**Calculated minimum direct gap and volume per atom of crystals that contain chlorine**

For this exercise I calculated the minimum direct gap and volume per atom of 10 crystals that contain chlorine with r2SCAN+D3(BJ), running GPAW, and collected the results in the table below.

| crystal | structure | minimum direct gap (eV) | volume per atom (Å³) |
|---|---|---|---|
| Mg3ICl5 | P31m | 5.593 | 24.8 |
| NaCl | rock salt | 6.106 | 21.4 |
| AuCl | P4_2/ncm | 2.107 | 24.6 |
| LiCl | CsCl type | 5.784 | 16.9 |
| BeBrCl | Ima2 | 6.424 | 24.1 |
| Rb2SnI4BrCl | I4mm | 0.671 | 38.9 |
| ScAlCl6 | R3 | 4.306 | 23.6 |
| Mg2BrCl3 | P3m1 | 5.491 | 23.0 |
| GaTeCl | Pnnm | 2.744 | 28.5 |
| BiSCl | Pnma | 2.238 | 25.7 |

I see a tendency for volume per atom and minimum direct gap to move in opposite directions, with some exceptions. Not every pair fits. The minimum direct gap of Mg3ICl5 is larger than that of ScAlCl6 (5.593 eV against 4.306 eV), although the volume per atom of Mg3ICl5 is larger (24.8 Å³ against 23.6 Å³). With volume per atom values of 24.8 Å³ and 24.6 Å³, Mg3ICl5 and AuCl are hard to tell apart by volume per atom. Their minimum direct gap separates them clearly, 5.593 eV against 2.107 eV.